All values in this table were calculated with PBEsol, using Quantum ESPRESSO. It covers the degree of spin polarisation near the Fermi level, maximum atomic spin moment and density of states near the Fermi level of 10 crystals of space group P2/m.

```
crystal    degree of spin polarisation (%)  max. spin moment of an atom (μB)  DOS within 0.2 eV of the Fermi level (states/eV per atom)
FeCoNiPt                             57.75                              2.90                                                       0.87
Mn3Ni2Pd                             51.59                              3.53                                                       0.60
MnNiPd2O4                            15.32                              2.41                                                       0.46
Co2Ag3Ru                             56.73                              1.74                                                       1.06
Ni2AgAu                              63.43                              0.45                                                       1.10
MnCr3Se4                             19.90                              3.71                                                       0.60
FeNi3                                70.46                              2.65                                                       1.08
FeNiPt2                              59.75                              3.03                                                       0.92
MnCr3Te4                             15.99                              3.74                                                       0.61
ZrTi2CrN4                             3.64                              1.62                                                       0.48
```

Of all entries, Ni2AgAu had the highest density of states near the Fermi level (1.10 states/eV per atom) and MnNiPd2O4 the lowest (0.46 states/eV per atom). A higher density of states near the Fermi level mostly went together with a higher degree of spin polarisation near the Fermi level. Against the tendency, MnCr3Te4 shows a higher density of states near the Fermi level than Mn3Ni2Pd (0.61 states/eV per atom vs. 0.60 states/eV per atom), while its degree of spin polarisation near the Fermi level is lower (15.99 % vs. 51.59 %). Mn3Ni2Pd and MnCr3Te4 had nearly the same density of states near the Fermi level (0.60 states/eV per atom and 0.61 states/eV per atom) but clearly different degree of spin polarisation near the Fermi level: 51.59 % against 15.99 %.